# Results for crystals of three elements: density and band gap

For 12 crystals of three elements, the density and band gap were calculated with r2SCAN using VASP, and the results are collected in the table below.

| crystal | structure | density (g/cm³) | band gap (eV) |
|---|---|---|---|
| CsTlF4 | Pbcm | 5.8 | 3.4 |
| Ge2Sb2Te5 | P-3m1 | 6.1 | 0.6 |
| TlAgS2 | P-4m2 | 6.1 | 0.0 |
| SrTlBr3 | cubic perovskite | 4.3 | 3.6 |
| La2In8Rh | P4/mmm | 7.8 | 0.0 |
| CdSb2C | P-4m2 | 6.3 | 0.0 |
| InB3As4 | P-43m | 5.4 | 0.1 |
| Rb2BrCl | R-3m | 3.1 | 5.0 |
| GaBSb2 | P-4m2 | 5.8 | 0.0 |
| NaCaBr3 | cubic perovskite | 2.8 | 3.8 |
| ScAl7N8 | Cm | 3.3 | 4.7 |
| CaFe2As2 | I4/mmm | 5.6 | 0.0 |

As a rule, though not in every case, the band gap is smaller where the density is higher. The tendency does not hold for Ge2Sb2Te5 and CaFe2As2. The density is 6.1 g/cm³ for Ge2Sb2Te5 and 5.6 g/cm³ for CaFe2As2, while the band gap is 0.6 eV and 0.0 eV respectively, so the band gap of Ge2Sb2Te5 is larger.